For 6 crystals of space group Pmm2 that contain sulfur, we calculated the band gap and lattice parameter b with PBEsol, using ABINIT. The results are collected in the table that follows. The mean atomic mass in the table is not a result of the calculations. It follows directly from the chemical formula.

```
crystal	band gap (eV)	b (Å)	mean atomic mass (u)
Pb2TeS	0.328	6.20	143.5
PbSnS2	0.000	5.82	97.5
CdPbSeS	0.815	4.53	107.7
MgPbSeS	0.539	4.50	85.6
ZnPbSeS	0.347	4.24	95.9
YCuSO	0.000	4.23	50.1
```

The lattice parameter b ranges from 4.23 Å for YCuSO up to 6.20 Å for Pb2TeS. The lattice parameter b and the mean atomic mass are broadly linked, in that crystals with a larger lattice parameter b mostly show a higher mean atomic mass. One exception is PbSnS2. Its lattice parameter b of 5.82 Å is larger than the 4.53 Å of CdPbSeS, but its mean atomic mass, at 97.5 u, is lower than that of CdPbSeS, at 107.7 u. Of the crystals in the table, 3 contain selenium. Their mean lattice parameter b is 4.42 Å, against 5.42 Å for the others.